Calculated minimum direct gap and effective hole mass of crystals of space group C2/m that contain oxygen

For 10 crystals of space group C2/m that contain oxygen, the table gives the minimum direct gap and effective hole mass obtained from mBJ calculations in VASP. Before these calculations, all structures were relaxed with PBEsol.

| crystal | minimum direct gap (eV) | hole mass (mₑ) |
|---|---|---|
| Al2O3 | 6.69 | 4.0 |
| LuY5Ta2O14 | 4.56 | 2.9 |
| Y5ScTa2O14 | 4.52 | 2.7 |
| HfGe3O8 | 3.81 | 1.8 |
| ZrGe3O8 | 3.71 | 1.8 |
| TiGe3O8 | 3.34 | 1.7 |
| SiSn3O8 | 2.83 | 1.9 |
| KTlO | 2.73 | 1.6 |
| Pb2OF5 | 2.19 | 1.6 |
| LiAg7O4 | 0.95 | 0.7 |

In general, a larger minimum direct gap goes with a larger effective hole mass in this table. The tendency does not hold for HfGe3O8 and SiSn3O8. Of the two, HfGe3O8 has the larger minimum direct gap (3.81 eV against 2.83 eV), while its effective hole mass is smaller: 1.8 mₑ against 1.9 mₑ. The effective hole mass ranges from 0.7 mₑ for LiAg7O4 to 4.0 mₑ for Al2O3.